We calculated the mean nearest-neighbour distance and density of 8 crystals that contain lanthanum with PET-OMat-S, using UPET 0.3.1, and collected the results in this table.

```
crystal,structure,mean nearest-neighbour distance (Å),density (g/cm³)
LaNiHgSi,Cmmm,2.59,8.51
LaOF,R-3m,2.47,5.97
LaNi2SiSn,I4mm,2.53,7.18
Na2LaBiSb,P4/nmm,3.06,5.51
LaGaNi4,P-6m2,2.53,8.20
LaZnCo3Ni,P-6m2,2.57,8.11
La4MnFe3Si4,P-4m2,2.58,6.02
La2LuAlO6,Pm,2.03,5.70
```

In this table, the mean nearest-neighbour distance and the density don't seem to be related in any clear way. With a mean nearest-neighbour distance of 2.57 Å for LaZnCo3Ni and 2.58 Å for La4MnFe3Si4, the two are almost level, yet their values of density differ clearly, at 8.11 g/cm³ and 6.02 g/cm³.